Calculated band gaps of crystals that contain phosphorus

For 11 crystals that contain phosphorus, the table gives the band gaps obtained from HSE06+D3(BJ)-ATM calculations in the unnamed code. The crystal structures had been relaxed with PBE before these calculations. The mean atomic mass is not a calculated result but follows from the formula.

```
crystal       structure  mean atomic mass (u)  band gap (eV)
Al4SbAs2P         P-42m                  51.3          1.240
Al3GaSbAs2P          Cm                  56.7          1.179
AlIn3P4            Amm2                  61.9          1.737
Al2Ga2SbAs2P         P2                  62.0          1.075
AlGa3SbAs2P          Cm                  67.3          0.937
AlIn3As2P2         Amm2                  72.9          1.168
Ga2SbP           Pmc2_1                  73.0          0.797
LaTaP2Cl2          R-3m                  75.5          0.323
Hf2Si2PBr          P4mm                  87.3          0.000
Hf2Si2PI           P4mm                  95.2          0.000
TaP              I4_1md                 106.0          0.000
```

The 6 crystals that contain aluminium have a mean band gap of 1.223 eV, the others one of 0.224 eV. Where the mean atomic mass is higher, the band gap is usually smaller. An exception is AlIn3P4 against Al4SbAs2P: AlIn3P4 has the higher mean atomic mass of the two (61.9 u against 51.3 u), yet its band gap of 1.737 eV is larger than that of Al4SbAs2P (1.240 eV).